For 21 crystals that contain oxygen I calculated the band gaps with HSE06@PBE, using GPAW, and collected the results below. The crystal structures were relaxed with PBE beforehand. Mean atomic mass is listed for reference. It follows from the formula.

```
crystal               mean atomic mass (u)  band gap (eV)
Cs6IBrO2 (P4/mmm)                    103.6           1.64
CsO (Immm)                            74.5           3.23
Ba4ZrHf3S2O10 (P4mm)                  70.0           3.57
CdPdO2 (Pmna)                         62.7           2.29
YGaPbO4 (I4mm)                        61.4           2.44
LaLuMgO4 (I4mm)                       57.5           4.69
LaNbO4 (P-4m2)                        49.3           3.40
Y6WO12 (R-3)                          47.9           4.93
SiGe2PbO8 (P3)                        42.4           3.37
Ga3InO6 (R-3)                         42.0           3.34
Mg2ZnCdO4 (P4/mmm)                    36.3           1.62
SnSiO4 (Ima2)                         35.1           4.16
HfSi3O8 (P2/m)                        32.6           3.65
LaAl3O6 (R3)                          31.6           6.33
ZrSiO4 (Fmmm)                         30.6           5.91
Na4TeO5 (P-1)                         30.0           3.60
YGaH2O4 (Pm)                          28.1           4.78
YAlSi2O7 (C2/m)                       25.8           6.38
Si6GeSnO16 (Fmmm)                     25.7           5.30
GeCO4 (F-43m)                         24.8           5.15
NaLiCl2O8 (Amm2)                      19.1           7.49
```

The largest band gap belongs to NaLiCl2O8 (7.49 eV), the smallest to Mg2ZnCdO4 (1.62 eV). As a rule, though with exceptions, the band gap is smaller where the mean atomic mass is higher. Ba4ZrHf3S2O10 and Mg2ZnCdO4 go against this. Ba4ZrHf3S2O10 has the higher mean atomic mass of the two (70.0 u against 36.3 u), yet its band gap is larger: 3.57 eV against 1.62 eV.